### Overview of the calculated work function, density of states near the Fermi level, mean nearest-neighbour distance and surface energy of films with (001) faces

Listed below are the work function, density of states near the Fermi level, mean nearest-neighbour distance and surface energy of 7 films with (001) faces, as calculated with PBE using VASP.

| crystal | crystal structure | film | work function (eV) | DOS within 0.2 eV of the Fermi level (states/eV per atom) | mean nearest-neighbour distance (Å) | surface energy (J/m²) |
|---|---|---|---|---|---|---|
| Ir(001) | fcc | 5.8 Å | 5.361 | 1.248 | 2.677 | 2.801 |
| Cu(001) | fcc | 7.3 Å | 4.470 | 0.314 | 2.536 | 1.450 |
| TiSi2(001) | Cmcm | 5.4 Å | 4.426 | 0.516 | 2.488 | 1.704 |
| TaSi2(001) | Fddd | 10.8 Å | 4.297 | 0.663 | 2.575 | 2.224 |
| HfNi(001) | Cmcm | 6.1 Å | 3.894 | 1.060 | 2.572 | 2.043 |
| AlNi(001) | Pmmn | 20.4 Å | 3.850 | 0.580 | 2.454 | 1.212 |
| Ta(001) | bcc | 10.0 Å | 3.804 | 0.858 | 2.796 | 2.480 |

The densities of states near the Fermi level and surface energies in the table are broadly correlated: crystals with a higher density of states near the Fermi level mostly show a higher surface energy. An exception to this trend is HfNi(001): its density of states near the Fermi level is higher than that of TaSi2(001) (1.060 states/eV per atom vs 0.663 states/eV per atom), yet its surface energy is lower (2.043 J/m² vs 2.224 J/m²).